In the unnamed code, with r2SCAN+D3(BJ), the band gaps were calculated for 9 crystals that contain selenium, and the table reports the results. The crystal structures had been relaxed with PBEsol before these calculations. From the formula alone follows the mean atomic mass, which is therefore not a calculated quantity.

| crystal | band gap (eV) | mean atomic mass (u) |
|---|---|---|
| Cd7HgTe2Se6 (Amm2) | 0.685 | 107 |
| Ag4Sb4Se7S (R3m) | 0.000 | 94 |
| Zn7HgTe2Se6 (Amm2) | 1.196 | 87 |
| Na2Ag2Sb4Se7S (Cm) | 0.153 | 83 |
| Na3AgSb4Se7S (Cm) | 0.530 | 78 |
| Na4Sb4Se7S (R3m) | 0.973 | 73 |
| Mg7HgTe2Se6 (Amm2) | 1.964 | 69 |
| Be7HgTe2Se6 (Amm2) | 2.260 | 62 |
| Zn5Se2S3 (C2) | 2.398 | 58 |

The band gap and the mean atomic mass tend to move in opposite directions: crystals with a larger band gap mostly show a lower mean atomic mass. With a band gap of 0.685 eV, Cd7HgTe2Se6 exceeds Na2Ag2Sb4Se7S (0.153 eV) in this respect, yet the mean atomic mass of Cd7HgTe2Se6, 107 u, is higher than that of Na2Ag2Sb4Se7S, 83 u. A further case runs counter to this pattern. Of the two, Zn7HgTe2Se6 has the larger band gap (1.196 eV, against 0.530 eV for Na3AgSb4Se7S), and still its mean atomic mass is higher, with 87 u compared with 78 u.